### Table of effective electron mass and band gap for crystals of space group I-4m2

The table lists effective electron mass and band gap for 8 crystals of space group I-4m2. All values were calculated with WC in SIESTA 5.4.2. The crystal structures used here were relaxed beforehand with PBE.

\begin{tabular}{lrr}
\hline
crystal & electron mass (mₑ) & band gap (eV) \\
\hline
LuNbSiGeO8 & 2.39 & 2.7 \\
LuNbSi2O8 & 2.10 & 2.6 \\
LuNbGe2O8 & 1.86 & 2.8 \\
ZrSi2GeO8 & 0.36 & 1.0 \\
Al2Ga3P5 & 0.31 & 1.4 \\
Al2Ga3N5 & 0.21 & 2.3 \\
MgCd4TeS4 & 0.11 & 0.6 \\
Al2Ga3As5 & 0.05 & 0.7 \\
\hline
\end{tabular}

Crystals with a larger effective electron mass mostly have a larger band gap too. This does not hold for ZrSi2GeO8 and Al2Ga3N5. ZrSi2GeO8 has the larger effective electron mass of the two, 0.36 mₑ against 0.21 mₑ. Its band gap of 1.0 eV is smaller than the 2.3 eV of Al2Ga3N5. The table can be split by whether the crystals contain niobium. The 3 that do have a mean effective electron mass of 2.12 mₑ. The others have a mean of 0.21 mₑ.